I ran r2SCAN+rVV10 calculations in VASP 6.6.1 for 9 crystals that contain lead, and the table gives the resulting band gap and effective hole mass. I used structures that had been relaxed beforehand with r2SCAN.

```json
[
  {"crystal": "ZrPbN2", "structure": "R-3m", "band gap (eV)": 0.312, "hole mass (mₑ)": 0.3},
  {"crystal": "Si3Ge5SnPb", "structure": "P1", "band gap (eV)": 0.466, "hole mass (mₑ)": 0.1},
  {"crystal": "Zn4PbTe4Se", "structure": "R3m", "band gap (eV)": 0.554, "hole mass (mₑ)": 0.3},
  {"crystal": "Ba3Ti2PbO9", "structure": "Cmmm", "band gap (eV)": 1.726, "hole mass (mₑ)": 1.4},
  {"crystal": "PbTiO3", "structure": "cubic perovskite", "band gap (eV)": 1.936, "hole mass (mₑ)": 0.4},
  {"crystal": "TiSnPb2O6", "structure": "P4/mmm", "band gap (eV)": 2.179, "hole mass (mₑ)": 0.5},
  {"crystal": "Zr3SnPb2O9", "structure": "P4/mmm", "band gap (eV)": 2.500, "hole mass (mₑ)": 0.5},
  {"crystal": "CsPbBr3", "structure": "Pnma", "band gap (eV)": 3.243, "hole mass (mₑ)": 1.6},
  {"crystal": "PbSe2O5", "structure": "P2_1/c", "band gap (eV)": 3.581, "hole mass (mₑ)": 1.5}
]
```

Crystals with a larger band gap mostly had a larger effective hole mass as well. This did not hold for TiSnPb2O6 compared with Ba3Ti2PbO9. With a larger band gap of 2.179 eV against 1.726 eV, TiSnPb2O6 still had a smaller effective hole mass, 0.5 mₑ against 1.4 mₑ. Of all the crystals in the table, PbSe2O5 came out with the largest band gap, 3.581 eV, while ZrPbN2 came out with the smallest band gap, 0.312 eV. Averaged over the 5 crystals that contain oxygen, the band gap was 2.384 eV. For the others the mean was 1.144 eV.